### Exercise: lattice parameter a, formation energy and density of states near the Fermi level for a set of crystals of space group Fm-3m

For this exercise we take 8 crystals of space group Fm-3m and tabulate their lattice parameter a, formation energy and density of states near the Fermi level. Every value was calculated with revPBE, using VASP 6.6.1.

| crystal | a (Å) | formation energy (eV/atom) | DOS within 0.2 eV of the Fermi level (states/eV per atom) |
|---|---|---|---|
| Ni3Sb | 5.970 | -0.103 | 0.704 |
| Ni3Pd | 5.845 | 0.112 | 1.560 |
| Sr2OsGeO6 | 7.919 | -1.702 | 0.391 |
| CaLaTa2O6 | 8.140 | -2.587 | 0.340 |
| CaLaTi2O6 | 7.895 | -3.000 | 0.276 |
| CaLaRu2O6 | 7.954 | -1.694 | 0.495 |
| Ni3Pt | 5.856 | 0.034 | 1.633 |
| Ni3Sn | 5.977 | -0.126 | 0.747 |

The largest lattice parameter a in the table belongs to CaLaTa2O6, at 8.140 Å, and the smallest to Ni3Pd, at 5.845 Å. Crystals with a higher formation energy tend, on the whole, to have a smaller lattice parameter a. This does not hold for every pair. Although the formation energy of CaLaRu2O6 (-1.694 eV/atom) is higher than that of CaLaTi2O6 (-3.000 eV/atom), the lattice parameter a of CaLaRu2O6 is larger: 7.954 Å against 7.895 Å. Splitting the table, the mean lattice parameter a is 7.977 Å for the 4 crystals that contain oxygen and 5.912 Å for the remaining ones.